The table lists 10 crystals of space group Imm2. For each, it gives the density and volume per atom. All values were calculated with PET-OMat-S in UPET.

```
crystal	density (g/cm³)	volume per atom (Å³)
Al5As2P3	2.866	21.882
Si3GeSn2	4.238	25.749
Ge5Sn	5.146	25.916
TiTaAl8Co2	5.330	14.604
Ge5C	5.391	19.258
TaNbMo2P4	8.033	15.236
AlWMo	10.825	15.687
Ta5CrC3N3	12.463	11.489
FeNi2Pt2	14.220	13.158
RuRe3	18.624	14.705
```

There is an inverse trend here. Where the density is higher, the volume per atom is mostly smaller. AlWMo and TiTaAl8Co2 break this trend. AlWMo has the higher density of the two, 10.825 g/cm³ against 5.330 g/cm³. Yet its volume per atom is larger: 15.687 Å³ against 14.604 Å³. The atoms of AlWMo take up more room than those of TiTaAl8Co2. Still, AlWMo is denser. Its mean atomic mass is 102.3 u. For TiTaAl8Co2 it is 46.9 u. Density is mean atomic mass divided by volume per atom. So this difference in mass explains the result.